Crystals that contain aluminium: static permittivity, elastic constant C13, estimated Vickers hardness and longitudinal speed of sound

Using the unnamed code and the PBEsol method, we computed the static permittivity, elastic constant C13, estimated Vickers hardness and longitudinal speed of sound for 11 crystals that contain aluminium, and the table gathers them in one place.

```
crystal     structure  static relative permittivity  C13 (GPa)  estimated Vickers hardness (GPa)  longitudinal speed of sound (km/s)
Al2GaB3N6        P3m1                          10.2      110.4                                21                                10.5
GaAlN2           P3m1                           9.5       98.9                                17                                 8.5
AlGa4N5           R3m                          10.1       86.7                                16                                 7.8
Al2Ga3InN6       P31m                          10.4       97.4                                15                                 7.6
Al4GaP5           I-4                          10.9       65.2                                 7                                 7.4
Al5AsP4           I-4                          10.7       63.9                                 7                                 7.3
Al3AsP2         P-4m2                          10.8       62.1                                 7                                 7.0
Al5InP6          P3m1                          11.0       44.3                                 6                                 7.0
Al4GaAsP4         R3m                          11.2       43.8                                 7                                 6.9
AlInP2            R3m                          12.0       42.6                                 6                                 5.8
Al3In2AsP4        R3m                          12.0       41.6                                 6                                 5.8
```

There is a general tendency in the table for a higher longitudinal speed of sound to go along with a lower static permittivity. One exception is Al2GaB3N6. Its longitudinal speed of sound of 10.5 km/s is higher than the 8.5 km/s of GaAlN2, but its static permittivity, at 10.2, is higher than that of GaAlN2, at 9.5. On average, the static permittivity is 11.2 for the 7 crystals that contain phosphorus and 10.1 for the remaining ones.

One limitation applies throughout: calculations like these do not establish that each crystal can be made, and some are purely hypothetical.